### The longitudinal speed of sound, transverse speed of sound and lattice parameter a of crystals of space group P6_3mc

For this report, the longitudinal speed of sound, transverse speed of sound and lattice parameter a of 10 crystals of space group P6_3mc were calculated with PET-OMat-S+D3(BJ) using UPET 0.3.1, and the results are collected in the following table.

```
crystal   longitudinal speed of sound (km/s)  transverse speed of sound (km/s)   a (Å)
TaInC2                                   4.9                               2.3  3.5483
Al3As2P                                  6.3                               3.5  3.9518
Ga2InAs3                                 4.3                               2.4  4.1102
NbGaC2                                   6.2                               2.9  3.4114
VInC2                                    5.9                               2.6  3.4218
Ga2InP3                                  5.4                               3.0  3.9432
Ga2InSb3                                 3.7                               2.1  4.4282
In3As2P                                  4.1                               2.2  4.2626
TaGaC2                                   5.2                               2.5  3.4091
NbInC2                                   5.6                               2.5  3.5599
```

In most cases, the crystals with a higher transverse speed of sound are also the ones whose longitudinal speed of sound is higher, so the two properties tend to rise together. When Ga2InP3 and VInC2 are compared, the tendency is reversed: Ga2InP3 has the higher transverse speed of sound, 3.0 km/s against 2.6 km/s, yet its longitudinal speed of sound is lower, 5.4 km/s against 5.9 km/s. The two ends of the range of transverse speed of sound are Al3As2P, with the highest transverse speed of sound of 3.5 km/s, and Ga2InSb3, with the lowest transverse speed of sound of 2.1 km/s.